## Densities of states near the Fermi level across crystals that contain silicon

The rows hold 10 crystals that contain silicon. Their densities of states near the Fermi level are calculated values, obtained with PW91 in ABINIT. All crystal structures had been relaxed with PBE before these calculations. Mean atomic mass comes from the formula alone, not from the calculations.

| crystal | mean atomic mass (u) | DOS within 0.2 eV of the Fermi level (states/eV per atom) |
|---|---|---|
| Pt2Si3 (P-3m1) | 94.9 | 0.432 |
| Ir2Si3 (P-3m1) | 93.7 | 0.236 |
| HfWSi4 (Amm2) | 79.1 | 0.456 |
| HfTa2Si6 (C222) | 78.8 | 0.214 |
| W2MoSi5Ge (Cm) | 75.2 | 0.109 |
| TiTa2Si6 (C222) | 64.3 | 0.243 |
| TiWSi4 (Amm2) | 57.3 | 0.557 |
| ScVSi2 (Pmma) | 38.0 | 0.879 |
| Si6SnC (R3m) | 37.4 | 0.085 |
| SiC (NiAs type) | 20.0 | 0.122 |

The highest density of states near the Fermi level belongs to ScVSi2 (0.879 states/eV per atom), and the lowest density of states near the Fermi level to Si6SnC (0.085 states/eV per atom). Here the density of states near the Fermi level of a crystal does not help to predict its mean atomic mass.